Crystals of space group P1: calculated lattice parameter b, formation energy, effective hole mass and mean nearest-neighbour distance

The lattice parameter b, formation energy, effective hole mass and mean nearest-neighbour distance shown below for 7 crystals of space group P1 were calculated with r2SCAN+rVV10, with every run done in VASP.

| crystal | b (Å) | formation energy (eV/atom) | hole mass (mₑ) | mean nearest-neighbour distance (Å) |
|---|---|---|---|---|
| Sn3Sb6Te7Se5 | 7.3444 | −0.2250 | 0.22 | 2.930 |
| Ge2SeS | 7.4157 | −0.2633 | 0.98 | 2.457 |
| Ge5Sn3Se8 | 6.0042 | −0.3051 | 0.39 | 2.589 |
| Ge4Sn4Se7S | 7.8767 | −0.3507 | 0.39 | 2.580 |
| W3Te4S2 | 5.9095 | −0.3563 | 1.11 | 2.548 |
| Sn8Se5S3 | 7.5876 | −0.4965 | 0.27 | 2.669 |
| SnPb2O4 | 5.8494 | −1.4051 | 1.37 | 2.109 |

Sorting the table by mean nearest-neighbour distance shows the effective hole mass mostly decreasing as the mean nearest-neighbour distance increases. The trend has exceptions. W3Te4S2 has a larger mean nearest-neighbour distance than Ge2SeS (2.548 Å against 2.457 Å), yet its effective hole mass, 1.11 mₑ, is larger than that of Ge2SeS, 0.98 mₑ. Ge4Sn4Se7S and W3Te4S2 have nearly the same mean nearest-neighbour distance (2.580 Å and 2.548 Å), but their effective hole mass differs clearly: 0.39 mₑ against 1.11 mₑ. The mean nearest-neighbour distance ranges from 2.109 Å for SnPb2O4 to 2.930 Å for Sn3Sb6Te7Se5.